Using PBEsol in VASP, we calculate the formation energy, volume per atom and density of states near the Fermi level for each of 13 crystals that contain copper. The table shows the values.

| crystal | formation energy (eV/atom) | volume per atom (Å³) | DOS within 0.2 eV of the Fermi level (states/eV per atom) |
|---|---|---|---|
| KYCuO3 (Imm2) | -1.96 | 13.17 | 0.161 |
| Al3Ni2Cu (Cmmm) | -0.54 | 12.07 | 0.269 |
| CdCuS2 (P3m1) | -0.32 | 20.48 | 0.538 |
| AlNiCuRh (P4mm) | -0.24 | 12.19 | 0.728 |
| TiTaCu (P4/nmm) | -0.07 | 15.15 | 0.921 |
| Mg2CdCu (Heusler) | -0.06 | 17.64 | 0.285 |
| AlCoCu (P3m1) | -0.02 | 11.95 | 0.867 |
| MnCoCu3Pd3 (P-4m2) | -0.01 | 12.86 | 1.083 |
| Cu2AgAu (P3m1) | 0.07 | 14.38 | 0.297 |
| Ta3Cu4 (I4/mmm) | 0.08 | 14.16 | 0.715 |
| CuAg2Sn (Heusler) | 0.08 | 17.01 | 0.211 |
| CdCu5 (P6/mmm) | 0.10 | 13.57 | 0.340 |
| CoCu2Sn (P4mm) | 0.13 | 13.44 | 0.609 |

No clear tendency connects volume per atom and density of states near the Fermi level in the table. A close match in volume per atom (12.07 Å³ for Al3Ni2Cu, 12.19 Å³ for AlNiCuRh) does not carry over to the density of states near the Fermi level, which is 0.269 states/eV per atom for Al3Ni2Cu and 0.728 states/eV per atom for AlNiCuRh.